# A look at change in volume per atom, distance to the site's neighbours and density of states near the Fermi level in point defects in crystals that contain lanthanum

The table below gathers 12 point defects in crystals that contain lanthanum and gives their change in volume per atom, distance to the site's neighbours and density of states near the Fermi level, all calculated with PBEsol in the unnamed plane-wave code.

```
crystal    crystal structure                      defect  change in volume (%)  mean distance to neighbours (Å)  DOS within 0.4 eV of the Fermi level (states/eV per atom)
LaCuO3                  R-3c                      25% Cd                   6.0                             2.13                                                        0.3
LaGa3Cu                 I4mm  Co-doped, cell of 25 atoms                  -0.2                             2.35                                                        0.4
LaYZn5Pd5               P3m1  Al-doped, cell of 36 atoms                   0.3                             2.66                                                        0.4
LaBC                    I4mm  Ca-doped, cell of 24 atoms                  -1.2                             2.85                                                        0.4
LaCu7O12                Im-3  Zn-doped, cell of 40 atoms                   0.6                             2.03                                                        0.4
La2Mg17                 R-3m  Lu-doped, cell of 38 atoms                  -0.9                             3.72                                                        0.5
LaMgGa                 P-62m  Li-doped, cell of 27 atoms                  -0.6                             3.23                                                        0.5
La3Pd3As4              I-43d                    8.33% Zn                   0.0                             2.78                                                        0.7
LaMn2Ge2              I4/mmm  In-doped, cell of 25 atoms                   2.3                             2.58                                                        0.7
LaFeSi                P4/nmm  Zn-doped, cell of 24 atoms                   0.7                             2.45                                                        0.8
La8Pt5Ir                 I-4                    12.5% Hf                  -2.9                             2.75                                                        0.8
La                       fcc  Zr-doped, cell of 36 atoms                  -1.4                             3.49                                                        1.6
```

Of all the crystals listed, Lu-doped La2Mg17 has the largest distance to the site's neighbours, namely 3.72 Å, and Zn-doped LaCu7O12 the smallest, namely 2.03 Å. In most cases, the crystals with the larger distance to the site's neighbours turn out to be the ones with the smaller change in volume per atom. The comparison between Lu-doped La2Mg17 and La8Pt5Ir with 12.5% Hf breaks the pattern. The distance to the site's neighbours is 3.72 Å for Lu-doped La2Mg17 and 2.75 Å for La8Pt5Ir with 12.5% Hf, but the change in volume per atom of Lu-doped La2Mg17, -0.9 %, is larger than the -2.9 % found for La8Pt5Ir with 12.5% Hf. Averaged over the 3 crystals that contain copper, the distance to the site's neighbours comes to 2.17 Å. The remaining crystals average 2.95 Å.